Computed formation energy and mean nearest-neighbour distance of selected crystals of space group R-3m

This table collects calculated formation energy and mean nearest-neighbour distance for 10 crystals of space group R-3m, obtained with PBE in SIESTA.

```json
[
  {"crystal": "Mg2ZnAg3", "formation energy (eV/atom)": -0.146, "mean nearest-neighbour distance (Å)": 2.779},
  {"crystal": "NiCu", "formation energy (eV/atom)": 0.028, "mean nearest-neighbour distance (Å)": 2.505},
  {"crystal": "Sr2BBrN2", "formation energy (eV/atom)": -1.622, "mean nearest-neighbour distance (Å)": 2.078},
  {"crystal": "Hf4NbN5", "formation energy (eV/atom)": -1.768, "mean nearest-neighbour distance (Å)": 2.254},
  {"crystal": "Zr4C3N", "formation energy (eV/atom)": -1.254, "mean nearest-neighbour distance (Å)": 2.320},
  {"crystal": "Mg2ZnAu3", "formation energy (eV/atom)": -0.364, "mean nearest-neighbour distance (Å)": 2.765},
  {"crystal": "BeAu", "formation energy (eV/atom)": 0.146, "mean nearest-neighbour distance (Å)": 2.511},
  {"crystal": "AlCu2Ru", "formation energy (eV/atom)": -0.170, "mean nearest-neighbour distance (Å)": 2.510},
  {"crystal": "NaYF4", "formation energy (eV/atom)": -3.754, "mean nearest-neighbour distance (Å)": 2.280},
  {"crystal": "Al2NiCu5", "formation energy (eV/atom)": -0.224, "mean nearest-neighbour distance (Å)": 2.494}
]
```

The largest mean nearest-neighbour distance belongs to Mg2ZnAg3, at 2.779 Å, while Sr2BBrN2 has the smallest, at 2.078 Å. The formation energy and the mean nearest-neighbour distance tend to rise together: a higher formation energy usually goes with a larger mean nearest-neighbour distance. Compared with Mg2ZnAu3, NiCu has a higher formation energy (0.028 eV/atom against -0.364 eV/atom) but a smaller mean nearest-neighbour distance (2.505 Å against 2.765 Å), which runs against the trend. Sr2BBrN2 and NaYF4 form another exception: Sr2BBrN2 has the higher formation energy (-1.622 eV/atom against -3.754 eV/atom), but its mean nearest-neighbour distance of 2.078 Å is smaller than the 2.280 Å of NaYF4.